### A computational survey of density, maximum atomic spin moment and Fermi velocity in crystals that contain gadolinium

Using the unnamed code at the PBEsol level, I obtained the density, maximum atomic spin moment and Fermi velocity for 10 crystals that contain gadolinium, as tabulated below.

\begin{tabular}{lrrrr}
\hline
crystal & structure & density (g/cm³) & max. spin moment of an atom (μB) & mean Fermi velocity (×10⁵ m/s) \\
\hline
LiGd & CsCl type & 5.421 & 7.246 & 2.5 \\
GdCd & CsCl type & 8.755 & 7.192 & 3.0 \\
Gd2C & R-3m & 7.974 & 7.077 & 2.8 \\
ThGd & CsCl type & 10.658 & 7.061 & 3.2 \\
GdAg & CsCl type & 9.361 & 7.011 & 3.9 \\
GdYGe2 & Amm2 & 7.277 & 6.999 & 4.0 \\
GdCu & CsCl type & 8.979 & 6.973 & 4.4 \\
GdPt3 & Cu3Au type & 18.147 & 6.916 & 4.2 \\
GdIr3 & Cu3Au type & 18.821 & 6.861 & 4.3 \\
GdS & rock salt & 7.462 & 6.771 & 4.6 \\
\hline
\end{tabular}

Across the table, the Fermi velocity and the maximum atomic spin moment broadly move in opposite directions. Compare GdCd and Gd2C. The Fermi velocity of GdCd is higher (3.0 ×10⁵ m/s against 2.8 ×10⁵ m/s), but its maximum atomic spin moment is larger (7.192 μB against 7.077 μB), contrary to the tendency.